**Computed band gaps of crystals that contain nitrogen**

For 12 crystals that contain nitrogen, the band gaps given here come from LDA calculations run in GPAW. All crystal structures are those relaxed with PBEsol before the present runs. The formula alone fixes the mean atomic mass, so this column is not a computed result.

```json
[
  {"crystal": "Li2CN2", "structure": "I4/mmm", "band gap (eV)": 3.38, "mean atomic mass (u)": 10.8},
  {"crystal": "MgSnN2", "structure": "Pna2_1", "band gap (eV)": 1.14, "mean atomic mass (u)": 42.8},
  {"crystal": "InAlN2", "structure": "Pmn2_1", "band gap (eV)": 1.12, "mean atomic mass (u)": 42.5},
  {"crystal": "Y2Sc2InN5", "structure": "C2/m", "band gap (eV)": 0.70, "mean atomic mass (u)": 45.3},
  {"crystal": "YSc4InN6", "structure": "Pm", "band gap (eV)": 0.45, "mean atomic mass (u)": 39.0},
  {"crystal": "Sc2GaN3", "structure": "I4/mmm", "band gap (eV)": 0.31, "mean atomic mass (u)": 33.6},
  {"crystal": "ZnSnN2", "structure": "Pna2_1", "band gap (eV)": 0.19, "mean atomic mass (u)": 53.0},
  {"crystal": "Hf3SiN4", "structure": "Pm-3m", "band gap (eV)": 0.00, "mean atomic mass (u)": 77.4},
  {"crystal": "Ti2WCN2", "structure": "Imm2", "band gap (eV)": 0.00, "mean atomic mass (u)": 53.3},
  {"crystal": "NbMoN2", "structure": "Pmm2", "band gap (eV)": 0.00, "mean atomic mass (u)": 54.2},
  {"crystal": "Ba2VAsN4", "structure": "P4mm", "band gap (eV)": 0.00, "mean atomic mass (u)": 57.1},
  {"crystal": "Ni2NCl", "structure": "P-4m2", "band gap (eV)": 0.00, "mean atomic mass (u)": 41.7}
]
```

As a rule, though not strictly, the band gap falls as the mean atomic mass rises in this table. MgSnN2 and Sc2GaN3 go against this tendency: MgSnN2 has the higher mean atomic mass (42.8 u against 33.6 u), yet its band gap is larger (1.14 eV against 0.31 eV). The comparison of Y2Sc2InN5 with Ni2NCl gives one more exception. Although Y2Sc2InN5 has the higher mean atomic mass of the two, 45.3 u against 41.7 u, its band gap of 0.70 eV is larger than the 0.00 eV found for Ni2NCl.